# Band gap and effective electron mass for a set of crystals that contain oxygen

The table lists 14 crystals that contain oxygen with their band gap and effective electron mass, all calculated with PBE in CP2K. The crystal structures were relaxed beforehand with r2SCAN, a different method from the one used for these values.

```
crystal      structure  band gap (eV)  electron mass (mₑ)
Zn4SiSnO8          I-4          1.864               0.267
SnSiO3            P2/c          2.488               0.362
Al2O3           Pna2_1          5.086               0.380
La2YAl3O9        P-3m1          3.149               0.453
Mg2HfGeO6           R3          4.083               0.454
RbAlSiO4          P6_3          4.763               0.462
ZrSi2GeO8         P3m1          4.082               0.665
TaNbAl2O8         Cmmm          1.532               0.909
Ta3NbAl4O16       Immm          1.657               0.944
La3LuO6             Cm          3.907               1.304
NbSi2BiO8        I-4m2          0.969               1.352
Cu3AgO2           Cmce          0.525               1.461
Sc2TiFeO6         Amm2          0.750               2.140
FeSbO3             R3m          0.998               2.841
```

On the whole, the effective electron mass falls as the band gap rises: where the band gap is larger, the effective electron mass tends to be smaller. Compare RbAlSiO4 and Zn4SiSnO8: the band gap is 4.763 eV for RbAlSiO4 and 1.864 eV for Zn4SiSnO8, while the effective electron mass is 0.462 mₑ and 0.267 mₑ. So here the larger band gap goes with the larger effective electron mass. The same holds for Mg2HfGeO6 against SnSiO3. With 4.083 eV, the band gap of Mg2HfGeO6 is larger than that of SnSiO3 (2.488 eV), and still the effective electron mass of Mg2HfGeO6, 0.454 mₑ, is larger than that of SnSiO3, 0.362 mₑ. Of the crystals in the table, FeSbO3 has the largest effective electron mass, 2.841 mₑ, and Zn4SiSnO8 the smallest, 0.267 mₑ.